Mean nearest-neighbour distance and density of crystals that contain tungsten

The mean nearest-neighbour distance and density tabulated here were calculated for 8 crystals that contain tungsten. The calculations used SevenNet-0 and were run in SevenNet 0.13.0.

```
crystal	structure	mean nearest-neighbour distance (Å)	density (g/cm³)
VWN2	P-6m2	2.13	11.41
ThLaW2B8	Amm2	2.06	9.95
CoW2Mo	Heusler	2.68	14.60
Sr2MgWO6	I4/m	2.10	6.17
TaWCN	Pm	2.18	14.78
WMoO6	P42_12	1.85	5.45
W5Mo2N7	P-6m2	2.18	13.80
AlGaWO6	P-42_1m	1.93	6.67
```

The mean nearest-neighbour distance ranges from 1.85 Å for WMoO6 up to 2.68 Å for CoW2Mo. As a rule, though not without exceptions, the crystals with a higher density are also those with a larger mean nearest-neighbour distance. ThLaW2B8 and Sr2MgWO6 illustrate an exception: the density of ThLaW2B8 (9.95 g/cm³) is higher than that of Sr2MgWO6 (6.17 g/cm³), but the mean nearest-neighbour distance of ThLaW2B8 (2.06 Å) is smaller than that of Sr2MgWO6 (2.10 Å).